Computed net spin moment per atom, density and mean nearest-neighbour distance of crystals that contain manganese

For 9 crystals that contain manganese, we calculated the net spin moment per atom, density and mean nearest-neighbour distance with PBE, using VASP. The results are given below.

```
crystal	net moment per atom (μB)	density (g/cm³)	mean nearest-neighbour distance (Å)
MnAl2O4 (spinel)	0.000	4.072	1.9531
Li2MnCl4 (I4/mmm)	0.000	2.529	2.5241
CaMn2O4 (Fddd)	0.000	4.177	1.9632
LaMn2Si2 (I4/mmm)	0.720	5.924	2.5373
V2Mn2O7 (C2/m)	0.909	3.869	1.8081
MnCdTe2 (I-42d)	1.250	5.160	2.7747
MnFeNiCu (Pmmm)	1.575	8.127	2.5414
Mn3Fe5 (Im-3m)	1.722	8.273	2.4369
Mn2NiPt (I4/mmm)	2.191	10.850	2.6381
```

The net spin moment per atom mostly increases together with the density. Compared with V2Mn2O7, CaMn2O4 has a higher density (4.177 g/cm³ against 3.869 g/cm³) but a smaller net spin moment per atom (0.000 μB against 0.909 μB), contrary to the trend. For the 3 crystals that contain oxygen, the mean net spin moment per atom is 0.303 μB. The remaining crystals average 1.243 μB.